Table of distance to the site's neighbours and change in volume per atom for point defects in crystals that contain oxygen

The table lists the distance to the site's neighbours and change in volume per atom of 11 point defects in crystals that contain oxygen, calculated with SevenNet-0 in SevenNet.

```
crystal,crystal structure,defect,mean distance to neighbours (Å),change in volume (%)
GaInO3,P6_3/mmc,16.7% Ge,1.99,-1.59
Ba2SrSn3O9,P4/mmm,"Ga-doped, cell of 30 atoms",2.03,-1.47
BaSnO3,cubic perovskite,"Rb-doped, cell of 35 atoms",3.04,-0.05
Mn3O4,I4_1/amd,"B-doped, cell of 28 atoms",2.16,-0.04
Li2NbOsO6,R-3,"Te-doped, cell of 40 atoms",1.95,0.16
TiO2,Fd-3m,"F-doped, cell of 24 atoms",1.96,0.93
MgO,rock salt,"Al-doped, cell of 54 atoms",2.00,0.94
LiNiO2,I4_1/amd,"Zn-doped, cell of 32 atoms",2.05,2.06
Cd2SnO4,Imma,"P-doped, cell of 28 atoms",2.45,3.38
SiO2,C2,25% Ga,1.84,9.13
KNbO3,R3m,16.7% Cl,2.60,10.33
```

GaInO3 with 16.7% Ge sits at the bottom of the change in volume per atom range with -1.59 %, and KNbO3 with 16.7% Cl at the top with 10.33 %. Knowing the distance to the site's neighbours of a crystal here says little about its change in volume per atom.